**Crystals that contain zirconium: minimum direct gap and volume per atom**

I ran optB88-vdW calculations in VASP 6.6.1 for 11 crystals that contain zirconium, and the table collects the resulting minimum direct gap and volume per atom. The mean atomic mass is not a result of the calculations. I read it off the formula.

```
crystal,structure,minimum direct gap (eV),volume per atom (Å³),mean atomic mass (u)
ZrSe2,P2_1/c,0.75,23.7,83
ZrSe2,R-3m,1.05,26.5,83
ZrSe2,CdI2 type,1.04,25.8,83
ZrSe2,P4_2/nmc,0.56,24.3,83
ZrAsBr,P3m1,1.73,26.8,82
ZrSeO,P2_13,2.55,16.8,62
ZrRuN2,R-3m,0.74,10.7,55
ZrS2,CdI2 type,1.48,22.8,52
BaSrZrTiO6,F-43m,2.40,13.5,46
BaZrAl2O6,P4/mmm,2.16,10.6,38
ZrSiC2,P6_3mc,0.91,13.4,36
```

Of all the crystals in the table, ZrAsBr has the largest volume per atom, 26.8 Å³. The smallest volume per atom, 10.6 Å³, belongs to BaZrAl2O6. I see a general tendency for the mean atomic mass to be higher when the volume per atom is larger. It is a tendency, not a law. ZrAsBr and ZrSe2 (P2_1/c) break the pattern. With 26.8 Å³, ZrAsBr has the larger volume per atom (against 23.7 Å³ for ZrSe2 (P2_1/c)), while its mean atomic mass of 82 u is lower than the 83 u of ZrSe2 (P2_1/c). I found another exception in BaSrZrTiO6 and ZrRuN2. Although BaSrZrTiO6 has the larger volume per atom of the two, 13.5 Å³ versus 10.7 Å³, its mean atomic mass is lower: 46 u against 55 u for ZrRuN2. Splitting the table in two, I get a mean volume per atom of 13.6 Å³ for the 3 crystals that contain oxygen and of 21.8 Å³ for the rest.